For 9 films that contain caesium, electron affinity and minimum direct gap were computed with the unnamed plane-wave code at the PBEsol level and are collected below.

```
crystal            crystal structure                    film  electron affinity (eV)  minimum direct gap (eV)
Cs2CuAuO2(010)                  C2/m                   5.8 Å                   1.176                     0.93
Cs4CdAsP(11-20)                  R3m                   6.2 Å                   1.239                     0.53
Cs3RbI2Br2(10-10)               R-3m                   6.0 Å                   1.731                     3.18
CsCaBr3(10-10)              P6_3/mmc                  13.4 Å                   1.862                     4.24
Cs3K2AgSb2(11-20)               R-3m                   9.3 Å                   2.339                     0.34
Cs2PtH3F3(110)                  Fmm2                   6.2 Å                   2.735                     2.70
Cs2TeCl6(111)                  Fm-3m                  18.1 Å                   3.433                     2.71
CsAg3S2(100)                    C2/m                  21.9 Å                   3.623                     0.40
Cs2PtBr6(110)                      –  8 Å, Br at the surface                   4.734                     1.64
```

We find the smallest electron affinity for Cs2CuAuO2(010), 1.176 eV, and the largest for Cs2PtBr6(110), 4.734 eV. No clear relation between electron affinity and minimum direct gap is apparent in this table.